### Table of band gaps for crystals of three elements

Listed below are 9 crystals of three elements together with their band gaps, as obtained from calculations with HSE06 in VASP. All calculations used structures that had previously been relaxed with PBE+D3(BJ). The mean atomic mass is obtained from the formula of each compound and is therefore not an outcome of the calculations.

| crystal | mean atomic mass (u) | band gap (eV) |
|---|---|---|
| ScAuCl4 (C2/m) | 64 | 2.378 |
| PtSn3Te8 (C2/m) | 131 | 0.000 |
| Li2MgO2 (P-3m1) | 14 | 6.971 |
| Sn4SeS7 (Pm) | 65 | 1.895 |
| KBiO2 (P4mm) | 70 | 1.640 |
| MoTeSe (P-6m2) | 101 | 1.006 |
| AlCuF4 (Cmmm) | 28 | 2.920 |
| GaInSe3 (R3m) | 84 | 1.147 |
| InB5N6 (P-62m) | 21 | 4.422 |

Arranged by mean atomic mass, the crystals appear in strictly reversed order with respect to band gap. Among the entries, Li2MgO2 has the largest band gap, at 6.971 eV, and PtSn3Te8 has the smallest band gap, at 0.000 eV.